# Table: minimum direct gaps for crystals of three elements

Calculations with TPSS in VASP gave the minimum direct gaps of 12 crystals of three elements, which are listed in the table. The crystal structures were relaxed beforehand, with r2SCAN+rVV10. The mean atomic mass is not a calculated result. It follows directly from the formula.

```
crystal,minimum direct gap (eV),mean atomic mass (u)
ScBN2 (Pmm2),0.97,21
GaBN2 (Pmm2),2.30,27
SnPBr (P3m1),1.23,77
ScB2N3 (Cmcm),0.48,18
InBN2 (Pmm2),0.23,38
SiGe4C3 (Pmm2),0.54,44
W2TeSe3 (P3m1),1.06,122
B3AsN2 (R32),1.64,23
B3SbN2 (R32),1.10,30
SnAsBr (P3m1),0.98,91
GaB2N3 (Cmcm),2.69,22
Mo4Te7Se (Cm),0.92,113
```

For GaB2N3 the minimum direct gap is 2.69 eV. No crystal in the table goes above that. For InBN2 it is 0.23 eV, and none goes below. In this table, knowing the mean atomic mass of a crystal tells you little about its minimum direct gap. The two are not clearly linked.